**Computed densities of states near the Fermi level for crystals that contain germanium**

What follows are the calculated densities of states near the Fermi level of 6 crystals that contain germanium. The method was LDA, and the program was Quantum ESPRESSO 7.5. These calculations start from structures relaxed with r2SCAN+D3(BJ). No calculation was needed for the mean atomic mass. The chemical formula fixes it.

| crystal | structure | mean atomic mass (u) | DOS within 0.2 eV of the Fermi level (states/eV per atom) |
|---|---|---|---|
| ZnGa2GeO6 | P-6m2 | 37.3 | 0.1 |
| GeSnSe4 | P2/m | 84.5 | 0.2 |
| Al2GeTe4 | R-3m | 91.0 | 0.5 |
| GeS2 | P6_3/mmc | 45.6 | 0.5 |
| Ga2GeTe4 | R-3m | 103.2 | 0.5 |
| Sc2GeTe4 | R-3m | 96.1 | 0.9 |

Sc2GeTe4 has the highest density of states near the Fermi level in the table. The lowest belongs to ZnGa2GeO6. Crystals with a higher mean atomic mass tend to have a higher density of states near the Fermi level as well.

GeSnSe4 and GeS2 go against this tendency. GeSnSe4 has the higher mean atomic mass, 84.5 u against 45.6 u. Yet its density of states near the Fermi level is lower, 0.2 states/eV per atom against 0.5 states/eV per atom. Split the table in two. The 3 crystals that contain tellurium average 0.6 states/eV per atom in density of states near the Fermi level, and the remaining ones average 0.3 states/eV per atom.